### Computed values of transverse speed of sound, degree of spin polarisation near the Fermi level and Poisson's ratio for crystals that contain silver

Listed below are 6 crystals that contain silver with their transverse speed of sound, degree of spin polarisation near the Fermi level and Poisson's ratio. The values were calculated in VASP at the PBEsol level.

| crystal | transverse speed of sound (km/s) | degree of spin polarisation (%) | Poisson's ratio |
|---|---|---|---|
| Co2AgIr (Pmmm) | 2.68 | 37.63 | 0.2769 |
| GdAg (CsCl type) | 1.66 | 7.59 | 0.3328 |
| CoAg (NiAs type) | 2.37 | 73.92 | 0.3393 |
| NiCu2Ag (P-3m1) | 2.39 | 15.12 | 0.3443 |
| TmInAg2 (Heusler) | 1.39 | 82.23 | 0.3861 |
| CoAg2 (fluorite) | 1.05 | 82.40 | 0.4514 |

No crystal in the table had a degree of spin polarisation near the Fermi level above that of CoAg2, which was 82.40 %, or below that of GdAg, which was 7.59 %. In most cases, a higher degree of spin polarisation near the Fermi level went with a higher Poisson's ratio. One counterexample was Co2AgIr, whose degree of spin polarisation near the Fermi level of 37.63 % was higher than that of GdAg, at 7.59 %. Its Poisson's ratio, 0.2769, was nevertheless lower than the 0.3328 found for GdAg. Splitting the table into the 3 crystals that contain cobalt and the rest gave mean degrees of spin polarisation near the Fermi level of 64.65 % and 34.98 %.